Calculations with PBEsol, run in Quantum ESPRESSO, supplied the net spin moment per atom, work function and mean nearest-neighbour distance of the 6 sheets that contain manganese collected in the table below.

\begin{tabular}{lrrr}
\hline
crystal & net moment per atom (μB) & work function (eV) & mean nearest-neighbour distance (Å) \\
\hline
MnCoBr4 & 1.302 & 5.7 & 2.566 \\
MnPSeS2 & 0.923 & 5.0 & 2.171 \\
Mn2P2Se5S & 0.906 & 4.8 & 2.244 \\
MnPSe3 & 0.906 & 4.8 & 2.301 \\
MnFeP2O6 & 0.900 & 6.0 & 1.682 \\
MnFeP2S6 & 0.825 & 5.2 & 2.133 \\
\hline
\end{tabular}

There is a general trend linking the two properties. Crystals whose mean nearest-neighbour distance is larger mostly have a net spin moment per atom that is larger too. The comparison between MnPSe3 and MnPSeS2 breaks the pattern. The mean nearest-neighbour distance is 2.301 Å for MnPSe3 and 2.171 Å for MnPSeS2, but the net spin moment per atom of MnPSe3, 0.906 μB, is smaller than the 0.923 μB found for MnPSeS2. A mean net spin moment per atom of 0.885 μB for the 3 crystals that contain sulfur stands against 1.036 μB for all the others.